# Calculated band gaps of crystals that contain zinc

Here we collect the band gaps of 13 crystals that contain zinc. The values come from calculations with LDA, run in GPAW. Before these calculations, the structures were relaxed with a different method, PBE. The mean atomic mass is set by the formula of each crystal. The calculations do not affect it.

\begin{tabular}{lrr}
\hline
crystal & band gap (eV) & mean atomic mass (u) \\
\hline
Zn3Hg5SeS7 (P3m1) & 0.0 & 93.9 \\
ZnCdSn2Sb4 (Aem2) & 0.0 & 112.8 \\
Ca2ZnPt (Amm2) & 0.0 & 85.2 \\
Mn3Zn2CdTe6 (P312) & 0.0 & 97.8 \\
Zn3As2 (Ia-3) & 0.0 & 69.2 \\
Zn4Hg4TeSe3S4 (P3m1) & 0.0 & 97.3 \\
Zn3TeSeS (P3m1) & 0.2 & 72.5 \\
Zn2GeO3 (P3m1) & 0.6 & 41.9 \\
ZnCdSn2O6 (R3) & 0.9 & 51.1 \\
MgZnSe2 (P6\_3mc) & 1.3 & 61.9 \\
Mg3Zn5O8 (Imm2) & 1.6 & 33.0 \\
ZnBe3TeSe2S (Cm) & 1.7 & 51.3 \\
HfZn2SnO6 (R3) & 2.4 & 52.4 \\
\hline
\end{tabular}

Among these crystals, 4 contain oxygen. Their mean band gap is 1.4 eV. For the rest it is 0.4 eV. The band gap and the mean atomic mass tend to move in opposite directions. A larger band gap usually goes with a lower mean atomic mass. An exception is HfZn2SnO6. Its band gap of 2.4 eV is larger than the 0.6 eV of Zn2GeO3. Its mean atomic mass of 52.4 u is higher than the 41.9 u of Zn2GeO3.